For 10 crystals that contain silicon, the transverse speed of sound and Young's modulus were calculated with PET-OMAD-S, using UPET 0.3.1, and are listed below.

| crystal | transverse speed of sound (km/s) | Young's modulus (GPa) |
|---|---|---|
| Pt6SiGeSn (P-6) | 1.181 | 66.31 |
| HfNbSiGe (Pmm2) | 2.041 | 104.11 |
| LiPd2Si (Heusler) | 2.056 | 96.15 |
| Si3GeSn2 (P3m1) | 2.523 | 73.25 |
| BaGaSiH (P3m1) | 2.710 | 86.88 |
| TiPtSi (half-Heusler) | 2.752 | 182.14 |
| TiNbSiGe (Pmmm) | 2.845 | 140.41 |
| W4SiGe7 (Imm2) | 3.446 | 341.23 |
| ZrHfTi2Si3Ge (Pm) | 3.580 | 214.73 |
| NbSiC2 (R3m) | 3.961 | 205.78 |

As a tendency, the crystals with the higher transverse speeds of sound also have the higher Young's moduli. Compared with HfNbSiGe, Si3GeSn2 has a higher transverse speed of sound (2.523 km/s against 2.041 km/s) but a Young's modulus that is lower (73.25 GPa against 104.11 GPa). This pair runs against the tendency. NbSiC2 and W4SiGe7 form another exception. Of the two, NbSiC2 has the higher transverse speed of sound, 3.961 km/s against 3.446 km/s, but its Young's modulus of 205.78 GPa is lower than the 341.23 GPa of W4SiGe7. The transverse speed of sound is highest for NbSiC2, at 3.961 km/s, and lowest for Pt6SiGeSn, at 1.181 km/s.